For 9 crystals of three elements, densities of states near the Fermi level were computed at the PW91 level with GPAW, as listed below. The calculations used structures previously relaxed with PBEsol. Mean atomic mass needs no calculation. The formula fixes it.

| crystal | structure | mean atomic mass (u) | DOS within 0.2 eV of the Fermi level (states/eV per atom) |
|---|---|---|---|
| In4PN3 | P3m1 | 67 | 0.091 |
| MgZn2Hg | Heusler | 89 | 0.322 |
| Zr3P2S3 | P-62m | 54 | 0.201 |
| Zn2CrFe | P4/mmm | 60 | 0.722 |
| Zr2AlN | P6_3/mmc | 56 | 0.378 |
| Ta2Si3Ge | Amm2 | 86 | 0.280 |
| VRuO4 | Cmmm | 36 | 0.579 |
| In2CoCu | Heusler | 88 | 0.582 |
| Al4CuAu | I422 | 61 | 0.335 |

Zn2CrFe has the highest density of states near the Fermi level in the table, 0.722 states/eV per atom, and In4PN3 the lowest, 0.091 states/eV per atom. The density of states near the Fermi level and the mean atomic mass do not follow each other in any clear way here. VRuO4: density of states near the Fermi level 0.579 states/eV per atom, mean atomic mass 36 u. In2CoCu: density of states near the Fermi level 0.582 states/eV per atom, mean atomic mass 88 u. Close in density of states near the Fermi level, far apart in mean atomic mass.